Films with (110) faces: density of states near the Fermi level, maximum atomic spin moment and work function

For 11 films with (110) faces, we calculated the density of states near the Fermi level, maximum atomic spin moment and work function with PBE, running Quantum ESPRESSO. Here is what came out. Before these calculations, we relaxed all structures with PBEsol.

```
crystal         crystal structure                     film  DOS within 0.2 eV of the Fermi level (states/eV per atom)  max. spin moment of an atom (μB)  work function (eV)
CoPt(110)                       –  11 Å, Pt at the surface                                                        1.3                             2.017                5.11
CoNiRu2(110)                 Pmmm                    8.4 Å                                                        1.4                             1.312                5.10
FePt(110)                  P4/mmm                   11.4 Å                                                        0.8                             3.120                4.94
CoPt2Mo(110)                    –   8 Å, Mo at the surface                                                        1.0                             1.270                4.91
FeCo(110)                       –  10 Å, Fe at the surface                                                        0.6                             2.851                4.90
Fe(110)                       bcc                   11.8 Å                                                        1.0                             2.496                4.89
FeRh(110)                       –  10 Å, Fe at the surface                                                        0.8                             3.233                4.82
Co5Pd2(110)                     –   9 Å, Pd at the surface                                                        1.1                             1.815                4.67
Ni(110)                       fcc                    7.3 Å                                                        1.7                             0.800                4.47
Co(110)                       fcc                   11.0 Å                                                        1.1                             1.897                4.45
In2Fe3Rh5(110)                  –  10 Å, In at the surface                                                        0.7                             3.222                4.30
```

As a rough rule here, the higher the density of states near the Fermi level, the smaller the maximum atomic spin moment. A case that breaks the pattern is CoPt(110) next to CoPt2Mo(110). Its density of states near the Fermi level is higher, 1.3 states/eV per atom compared with 1.0 states/eV per atom, and still its maximum atomic spin moment is larger, 2.017 μB compared with 1.270 μB. Likewise, FeRh(110) has a higher density of states near the Fermi level than FeCo(110) (0.8 states/eV per atom and 0.6 states/eV per atom), while its maximum atomic spin moment is larger, with 3.233 μB for FeRh(110) and 2.851 μB for FeCo(110). The mean maximum atomic spin moment is 2.984 μB among the 5 crystals that contain iron and 1.518 μB among those that don't.